# Formation energy, volume per atom, density and band gap for a set of crystals that contain yttrium

This table holds calculated values of the formation energy, volume per atom, density and band gap for 10 crystals that contain yttrium. All calculations used PBEsol and were run in the unnamed code.

| crystal | formation energy (eV/atom) | volume per atom (Å³) | density (g/cm³) | band gap (eV) |
|---|---|---|---|---|
| Y3Mg2Al (P-3m1) | −0.23 | 25.0 | 3.79 | 0.00 |
| Y2GaInN4 (R3m) | −0.85 | 12.6 | 6.87 | 1.02 |
| LaYGa4Pt4 (P4mm) | −0.96 | 18.5 | 11.57 | 0.00 |
| Li2YSbSe4 (P2/m) | −1.18 | 22.4 | 5.02 | 1.03 |
| Y4ScAs5 (I4/m) | −1.54 | 23.0 | 5.60 | 0.00 |
| Ba2YCu3O7 (Pmmm) | −1.90 | 12.9 | 6.58 | 0.00 |
| Y2Mn2O7 (Fd-3m) | −2.70 | 10.9 | 5.56 | 1.17 |
| GdY3Cu2O8 (Amm2) | −2.75 | 12.2 | 6.62 | 0.00 |
| LuYTa2O8 (C2) | −3.31 | 11.9 | 8.77 | 4.02 |
| LaYAl2O6 (Imm2) | −3.39 | 10.5 | 5.99 | 4.11 |

As a rule, the volume per atom tends to be smaller where the band gap is larger. Against the tendency, the volume per atom of Li2YSbSe4 is larger than that of GdY3Cu2O8 (22.4 Å³ against 12.2 Å³), even though Li2YSbSe4 has the larger band gap (1.03 eV against 0.00 eV). Splitting the table helps here: 5 crystals contain oxygen, with a mean band gap of 1.86 eV, while the other crystals average 0.41 eV. Band gaps calculated with PBEsol are usually smaller than measured ones.